This table lists the formation energy and maximum atomic spin moment of 7 crystals that contain oxygen, calculated with PBE in Quantum ESPRESSO.

| crystal | formation energy (eV/atom) | max. spin moment of an atom (μB) |
|---|---|---|
| MoO2 (I4/m) | -1.662 | 1.12 |
| Mn3Cr3O8 (R-3m) | -1.763 | 3.88 |
| LiAg3Rh2O6 (C2/m) | -0.705 | 0.46 |
| CdNi3Ge4O8 (Pm) | -0.774 | 1.50 |
| AlFeBi2O6 (Amm2) | -1.589 | 3.58 |
| TiTa2VO8 (Imm2) | -2.743 | 1.68 |
| ZnCdNi4O8 (I-4m2) | -0.881 | 0.76 |

Within the table, the maximum atomic spin moment is largest for Mn3Cr3O8, at 3.88 μB, and smallest for LiAg3Rh2O6, at 0.46 μB. Crystals with a higher formation energy tend to have a smaller maximum atomic spin moment, although the relation is not strict. One case that departs from this is Mn3Cr3O8, whose formation energy of -1.763 eV/atom exceeds the -2.743 eV/atom of TiTa2VO8, while its maximum atomic spin moment of 3.88 μB is larger than the 1.68 μB of TiTa2VO8.